Density of states near the Fermi level and formation energy in a set of crystals that contain lutetium

For 7 crystals that contain lutetium the calculated density of states near the Fermi level and formation energy are given below. The calculations used revPBE and were run in SIESTA.

| crystal | DOS within 0.2 eV of the Fermi level (states/eV per atom) | formation energy (eV/atom) |
|---|---|---|
| LuNiPtSi2 (I4mm) | 0.433 | -0.7530 |
| LuMg3 (Cu3Au type) | 0.786 | -0.0174 |
| Lu2MgC2 (P-3m1) | 0.048 | -0.0355 |
| LuAlSn (Imma) | 0.426 | -0.2839 |
| CaLu2CrO6 (R-3) | 0.539 | -2.7657 |
| LuGaSn (Imma) | 0.516 | -0.2825 |
| LuInSn (Imma) | 0.523 | -0.1400 |

LuMg3 has the highest density of states near the Fermi level here, at 0.786 states/eV per atom, and Lu2MgC2 the lowest, at 0.048 states/eV per atom. Formation energy and density of states near the Fermi level do not appear to be connected in any clear way here. Down the group the density of states near the Fermi level increases step by step: LuAlSn 0.426 states/eV per atom, LuGaSn 0.516 states/eV per atom, LuInSn 0.523 states/eV per atom.